Here you will find 8 crystals of space group R-3, each with its minimum optical phonon frequency and minimum direct gap as calculated in VASP at the PBE level.

| crystal | min. optical phonon at Γ (cm⁻¹) | minimum direct gap (eV) |
|---|---|---|
| Cr2S3 | 119.5 | 0.58 |
| Zr8O13 | -77.7 | 0.80 |
| CaPdCl6 | 84.3 | 1.21 |
| TaNbAg2O6 | -139.9 | 1.61 |
| HfSn3O8 | -117.6 | 1.82 |
| TaCd2BiO6 | -50.1 | 2.00 |
| Na2TaNbO6 | -128.7 | 2.28 |
| ZnSiO3 | 131.3 | 3.82 |

ZnSiO3 has the largest minimum direct gap in the table, at 3.82 eV, and Cr2S3 the smallest, at 0.58 eV. The minimum direct gap does not follow the minimum optical phonon frequency in any clear way here. A quick guide to reading the table: any frequency listed with a minus sign is really imaginary, and an imaginary frequency tells us the structure isn't stable in this form. Not every crystal here has necessarily been made. Calculations like these cannot tell which ones can be, and some exist only on paper.